The table lists formation energy, mean nearest-neighbour distance and density for 10 crystals that contain molybdenum, calculated with PBE in VASP. Only the mean atomic mass is not a calculated quantity, as it is set by the formula.

```
crystal	mean atomic mass (u)	formation energy (eV/atom)	mean nearest-neighbour distance (Å)	density (g/cm³)
TaMo3C4 (Pm-3m)	64.6	-0.08	2.199	10.090
Nb2NiWMo4 (P4/nmm)	101.5	0.08	2.717	10.642
NbV2MoO8 (Pmmm)	34.9	-2.28	1.977	5.272
MoTeSeO9 (Amm2)	37.2	-0.81	1.860	4.613
Ba3SrCa2Mo2O12 (P-4m2)	48.2	-2.70	2.173	5.355
Fe2MoB4 (Immm)	35.8	-0.40	1.944	7.172
Ti3MoSi3Ge (Pm)	49.6	-0.57	2.495	5.467
Nb2NiWMo4 (P4/mmm)	101.5	0.07	2.738	10.632
ZrMo3N4 (P2/m)	54.4	-0.66	2.190	8.516
Mo3SiC4 (P-43m)	45.5	0.42	1.945	6.123
```

Of all entries, Nb2NiWMo4 (P4/nmm) has the highest density, at 10.642 g/cm³, and MoTeSeO9 the lowest, at 4.613 g/cm³. Crystals whose mean atomic mass is higher tend to have a higher density as well. Compared with Fe2MoB4, Ba3SrCa2Mo2O12 has a higher mean atomic mass (48.2 u, 35.8 u) and still a lower density (5.355 g/cm³, 7.172 g/cm³). The volume per atom explains why Ba3SrCa2Mo2O12 is less dense than Fe2MoB4 despite its heavier atoms: 14.940 Å³ for Ba3SrCa2Mo2O12 against 8.298 Å³ for Fe2MoB4. The 3 crystals that contain oxygen have a mean density of 5.080 g/cm³, the others one of 8.377 g/cm³.